# Single layers with their calculated minimum direct gap, energy above the bulk, ionisation energy and mean nearest-neighbour distance

Below are 8 single layers with their minimum direct gap, energy above the bulk, ionisation energy and mean nearest-neighbour distance. The values come from rVV10 calculations run in the unnamed code.

| crystal | minimum direct gap (eV) | energy above the bulk (J/m²) | ionisation energy (eV) | mean nearest-neighbour distance (Å) |
|---|---|---|---|---|
| WTe2 | 1.0 | 0.46 | 4.823 | 2.766 |
| InGeTe3 | 0.7 | 0.37 | 5.370 | 2.687 |
| HfSn3S8 | 0.9 | 0.35 | 6.937 | 2.602 |
| W2MoS6 | 1.7 | 0.45 | 5.938 | 2.435 |
| SiS2 | 1.9 | 0.36 | 6.625 | 2.335 |
| V2Pd3S8 | 1.7 | 0.45 | 6.946 | 2.201 |
| ZnWO4 | 3.6 | 0.43 | 7.727 | 1.869 |
| AlN | 3.5 | 0.52 | 5.391 | 1.807 |

- As a rule here, the minimum direct gap is smaller in crystals whose mean nearest-neighbour distance is larger.
- Not every crystal fits. WTe2 has the larger mean nearest-neighbour distance (2.766 Å, against 2.687 Å for InGeTe3) but the larger minimum direct gap (1.0 eV, against 0.7 eV).
- Among these crystals, WTe2 has the largest mean nearest-neighbour distance (2.766 Å) and AlN the smallest mean nearest-neighbour distance (1.807 Å).